A table of band gaps for crystals of two elements

Consider the 11 crystals of two elements in the table below, whose band gaps have been obtained from AM05 calculations run in SIESTA. The mean atomic mass is fixed by the formula, so it is not among the calculated results.

| crystal | band gap (eV) | mean atomic mass (u) |
|---|---|---|
| LaP (rock salt) | 0.00 | 85 |
| SnSb (R-3m) | 0.00 | 120 |
| GaSb (zinc blende) | 0.11 | 96 |
| InP (wurtzite) | 0.71 | 73 |
| GaP (wurtzite) | 1.31 | 50 |
| GaP (zinc blende) | 1.60 | 50 |
| Li2Se (antifluorite) | 3.06 | 31 |
| SrCl2 (fluorite) | 5.50 | 53 |
| KF (rock salt) | 6.14 | 29 |
| LiCl (rock salt) | 6.50 | 21 |
| LiF (rock salt) | 8.90 | 13 |

There is a general tendency for the band gap to be smaller in crystals whose mean atomic mass is higher, even if not every pair follows it. One exception is SrCl2 compared with GaP (wurtzite). Its mean atomic mass of 53 u exceeds the 50 u of GaP (wurtzite), while its band gap of 5.50 eV is larger than the 1.31 eV of GaP (wurtzite). The 3 crystals that contain lithium have a mean band gap of 6.15 eV, while the others average 1.92 eV.